## Computed density of states near the Fermi level and Fermi velocity for crystals that contain molybdenum

Calculated with WC in Elk, the density of states near the Fermi level and Fermi velocity of 8 crystals that contain molybdenum are collected in the table below. Relaxation of the crystal structures had been done beforehand with PBE. The column of mean atomic mass needs no calculation, since it follows from the formula.

```
crystal,mean atomic mass (u),DOS within 0.2 eV of the Fermi level (states/eV per atom),mean Fermi velocity (×10⁵ m/s)
WMo (Cmmm),140,0.543,7.583
W3Mo (P2/m),162,0.480,7.392
WMoN2 (P-3m1),77,0.448,7.222
MoP (WC type),63,0.406,6.013
MoC (rock salt),54,0.640,5.830
MoC (WC type),54,0.216,5.527
TiMoSi2 (P-6m2),50,0.469,3.956
MoN (NiAs type),55,0.828,3.630
```

Among these crystals, MoN has the highest density of states near the Fermi level, at 0.828 states/eV per atom, while MoC (WC type) has the lowest, at 0.216 states/eV per atom. Across this set, the density of states near the Fermi level does not follow the mean atomic mass in any clear way. Nearly equal in mean atomic mass, at 54 u and 55 u, MoC (WC type) and MoN still differ clearly in density of states near the Fermi level, at 0.216 states/eV per atom and 0.828 states/eV per atom.